## Results for crystals of two elements: densities

This section reports densities of 16 crystals of two elements, computed with PBE in VASP 6.6.1. Mean atomic masses in the table are derived from the formulae, not from the calculations.

| crystal | density (g/cm³) | mean atomic mass (u) |
|---|---|---|
| Be2H (CdI2 type) | 1.58 | 6 |
| B4Cl (P-4m2) | 2.61 | 16 |
| SiC (I-4m2) | 3.22 | 20 |
| Na3Cl2 (P4/mbm) | 1.78 | 28 |
| GaB2 (fluorite) | 4.58 | 30 |
| GaP4 (Cmmm) | 3.36 | 39 |
| Si2As (P4/mbm) | 3.87 | 44 |
| AgSi3 (Fm-3m) | 4.90 | 48 |
| Cu4Sn (Pm-3m) | 5.57 | 75 |
| RbBr (Immm) | 3.19 | 83 |
| MoGe (P6/mmm) | 7.87 | 84 |
| CdSe2 (P4/mmm) | 5.91 | 90 |
| CdI (CsCl type) | 6.34 | 120 |
| ZrTa3 (I4/mmm) | 13.50 | 159 |
| Tl2Se (antifluorite) | 7.48 | 163 |
| Tl3Mo (Cu3Au type) | 12.63 | 177 |

There is a tendency for the mean atomic mass to be higher in crystals whose density is higher, with some exceptions. The tendency does not hold for GaB2 compared with RbBr. With a higher density (4.58 g/cm³, against 3.19 g/cm³ for RbBr), GaB2 has a lower mean atomic mass, 30 u against 83 u. The lower density of RbBr compared with GaB2 comes from the volume per atom: 43.04 Å³ for RbBr, 11.04 Å³ for GaB2. This more than offsets the heavier atoms of RbBr. One more exception is given by MoGe and CdI. Although the density of MoGe is higher (7.87 g/cm³ compared with 6.34 g/cm³), the mean atomic mass of MoGe is lower (84 u compared with 120 u). Density is mean atomic mass over volume per atom. The mean atomic mass of CdI is higher than that of MoGe, but the volume per atom is larger, 31.34 Å³ against 17.78 Å³, and this makes CdI the less dense crystal. The density ranges from 1.58 g/cm³ for Be2H to 13.50 g/cm³ for ZrTa3.